### Computed band gap and effective electron mass for a set of crystals of 5 elements

For 7 crystals of 5 elements, we report the band gap and effective electron mass as obtained from calculations with MVS, run in VASP 6.6.1. The calculations start from crystal structures that had previously been relaxed with HSE06. The column with the mean atomic mass is taken from the formula of each crystal rather than from the calculations.

| crystal | mean atomic mass (u) | band gap (eV) | electron mass (mₑ) |
|---|---|---|---|
| Ag3Te2C3SN3 (Cm) | 57.4 | 2.7 | 0.49 |
| Ag2HgSiTe3S (Cm) | 107.4 | 1.4 | 0.21 |
| Ag2HgSiTe3Se (Cm) | 113.3 | 1.2 | 0.17 |
| BaCaInRuO6 (F-43m) | 48.9 | 1.1 | 1.62 |
| BaCaGaRuO6 (F-43m) | 44.4 | 0.8 | 1.18 |
| Ag2HgSiTe3O (Cm) | 105.4 | 1.3 | 0.21 |
| AlGa2Cd3Sb3Te3 (Cm) | 104.3 | 1.7 | 0.12 |

Of all entries, BaCaInRuO6 has the largest effective electron mass, at 1.62 mₑ, while AlGa2Cd3Sb3Te3 has the smallest effective electron mass, at 0.12 mₑ. A higher mean atomic mass mostly goes together with a smaller effective electron mass in this set, with some exceptions. Set against AlGa2Cd3Sb3Te3, Ag2HgSiTe3S breaks the pattern: with 107.4 u its mean atomic mass is higher than the 104.3 u of AlGa2Cd3Sb3Te3, but with 0.21 mₑ its effective electron mass is larger than the 0.12 mₑ of AlGa2Cd3Sb3Te3. The mean effective electron mass is 1.00 mₑ among the 3 crystals that contain oxygen and 0.25 mₑ among the rest.